Results for crystals that contain carbon: elastic constant C11 and minimum optical phonon frequency

Below are the elastic constant C11 and minimum optical phonon frequency of 11 crystals that contain carbon. They were calculated, not measured. The method was PET-MAD-S 1.6, and the program was UPET 0.3.1.

\begin{tabular}{lrrr}
\hline
crystal & structure & C11 (GPa) & min. optical phonon at Γ (cm⁻¹) \\
\hline
Sn5C3 & P-43m & 127.1 & 76 \\
HfTiC & R3m & 283.9 & 183 \\
Ti2MoCN2 & I4/mmm & 459.5 & -25 \\
La3ScC & Pm-3m & 77.2 & 66 \\
TaNb3C4 & Pm-3m & 539.4 & -76 \\
Si7C3 & R3m & 210.5 & 100 \\
NaIn2TlC2 & P-6m2 & 132.6 & 31 \\
ZrNbCN & P3m1 & 488.4 & 174 \\
TaMoC2 & P-6 & 431.1 & 132 \\
Ta4Ge3C & P-43m & 116.2 & -25 \\
TaNb2Si3C6 & P3m1 & 376.4 & 72 \\
\hline
\end{tabular}

The minimum optical phonon frequency and the elastic constant C11 show no clear relation in this table.

In the table, a minus sign marks a frequency as imaginary. Any imaginary frequency means the structure is not stable as given.